Included here are 11 crystals of two elements, each with its density and mean nearest-neighbour distance. The calculations were carried out in MACE at the MACE-MPA-0 level.

| crystal | density (g/cm³) | mean nearest-neighbour distance (Å) |
|---|---|---|
| ReW (CsCl type) | 19.96 | 2.7143 |
| WMo2 (P-3m1) | 12.77 | 2.7026 |
| Co3Pd (Imm2) | 9.65 | 2.5167 |
| CoNi (R-3m) | 8.91 | 2.4896 |
| ZnNi (P4/mmm) | 8.51 | 2.5269 |
| Ga3Ru (P4_2/mnm) | 7.08 | 2.4764 |
| TiN (rock salt) | 5.39 | 2.1199 |
| Al2Ni (Immm) | 4.69 | 2.5406 |
| Ti2C (Fd-3m) | 4.49 | 2.1053 |
| Al2Sn (antifluorite) | 3.91 | 2.8763 |
| Li4Mg (C2/m) | 0.85 | 2.9152 |

The density of a crystal here gives little indication of its mean nearest-neighbour distance. Across the set, density ranges from 0.85 g/cm³ for Li4Mg to 19.96 g/cm³ for ReW.